# Mean nearest-neighbour distance and in-plane Young's modulus for a set of single layers

Calculated values of mean nearest-neighbour distance and in-plane Young's modulus are reported here for 11 single layers. All calculations used RPBE as implemented in SIESTA 5.4.2.

```
crystal	mean nearest-neighbour distance (Å)	in-plane Young's modulus (N/m)
TiSe2	2.61	58.98
PtSe2	2.57	61.52
ZrSe2	2.73	62.09
HfSe2	2.72	66.76
MoTe2	2.78	70.47
BSb	2.18	85.17
MoSe2	2.59	93.28
BAs	1.98	111.31
MoS2	2.43	119.09
BP	1.88	131.11
BN	1.46	275.13
```

Where the mean nearest-neighbour distance is larger, the in-plane Young's modulus is usually lower. The tendency does not hold for MoTe2 compared with TiSe2. With mean nearest-neighbour distance values of 2.78 Å and 2.61 Å, their in-plane Young's moduli are 70.47 N/m and 58.98 N/m, so the in-plane Young's modulus of MoTe2 is higher. HfSe2 and PtSe2 also depart from the tendency. HfSe2 has the larger mean nearest-neighbour distance, 2.72 Å compared with 2.57 Å, but its in-plane Young's modulus of 66.76 N/m is higher than the 61.52 N/m of PtSe2. The largest mean nearest-neighbour distance in the table belongs to MoTe2 (2.78 Å), the smallest to BN (1.46 Å).